**Results for point defects in crystals that contain silicon: gap between filled and empty levels and maximum atomic spin moment**

Using SIESTA 5.4.2 with RPBE, I calculated the gap between filled and empty levels and maximum atomic spin moment of 11 point defects in crystals that contain silicon, and these are the values. The geometries used here had been relaxed with PBE in advance.

| crystal | crystal structure | defect | gap between filled and empty levels (eV) | max. spin moment of an atom (μB) |
|---|---|---|---|---|
| Sc2Si2O7 | C2/m | Ti-doped, cell of 55 atoms | 0.50 | 0.883 |
| HfSi2SnO8 | I-4m2 | Si vacancy (site 1 of 2), cell of 35 atoms | 0.00 | 0.862 |
| SiSnC2 | P3m1 | C interstitial, cell of 37 atoms | 0.33 | 0.702 |
| HfSiGe2O8 | P2 | Ge vacancy (site 2 of 2), cell of 23 atoms | 0.00 | 0.695 |
| LuTaSi2O8 | I-4 | Si vacancy (site 1 of 2), cell of 23 atoms | 0.71 | 0.693 |
| Mg4SiSnO8 | P2/m | Mg vacancy (5-fold site), cell of 27 atoms | 0.03 | 0.463 |
| Si3Ge3N8 | R3 | N vacancy (next to 1 Ge and 2 Si), cell of 27 atoms | 0.42 | 0.427 |
| Si3N4 | P31c | Si vacancy (site 2 of 2), cell of 27 atoms | 0.00 | 0.426 |
| ZrHfSi2O8 | I-4m2 | Bi-doped, cell of 36 atoms | 0.57 | 0.290 |
| SiGeN2O | Cm | 25% Bi | 0.34 | 0.282 |
| BaSiN2 | Cmce | S-doped, cell of 32 atoms | 0.00 | 0.165 |

The maximum atomic spin moment hardly separates the N vacancy in Si3Ge3N8 (0.427 μB) from the Si vacancy in Si3N4 (0.426 μB), but the gap between filled and empty levels does, at 0.42 eV and 0.00 eV. There is no clear pattern connecting the gap between filled and empty levels with the maximum atomic spin moment in these data.